Results for the elastic constant C11, band gap, bulk modulus and shear modulus of crystals of space group P4/mmm that contain selenium

The table lists the elastic constant C11, band gap, bulk modulus and shear modulus of 8 crystals of space group P4/mmm that contain selenium, calculated with rev-vdW-DF2 in CP2K.

| crystal | C11 (GPa) | band gap (eV) | bulk modulus (GPa) | shear modulus (GPa) |
|---|---|---|---|---|
| K3BaSe2Cl | 48.58 | 0.65 | 20.3 | 11.19 |
| K3BaSe2Br | 47.71 | 0.60 | 19.7 | 10.71 |
| K3BaSe2I | 46.20 | 0.59 | 18.7 | 9.92 |
| Pb2TeSe | 74.35 | 0.16 | 42.2 | 24.90 |
| Cd2TeSe | 86.00 | 0.00 | 55.5 | 24.55 |
| Ge2TeSe | 103.07 | 0.00 | 52.6 | 39.54 |
| Sn2TeSe | 76.01 | 0.00 | 42.5 | 26.12 |
| Sn2Pb2TeSe2S | 80.15 | 0.00 | 46.1 | 26.48 |

The mean band gap was 0.61 eV among the 3 crystals that contain potassium and 0.03 eV among the others. Crystals with a higher bulk modulus mostly showed a smaller band gap. The comparison of K3BaSe2Cl with K3BaSe2I ran counter to this: a bulk modulus of 20.3 GPa against 18.7 GPa came with a band gap of 0.65 eV against 0.59 eV, so the band gap of K3BaSe2Cl was larger.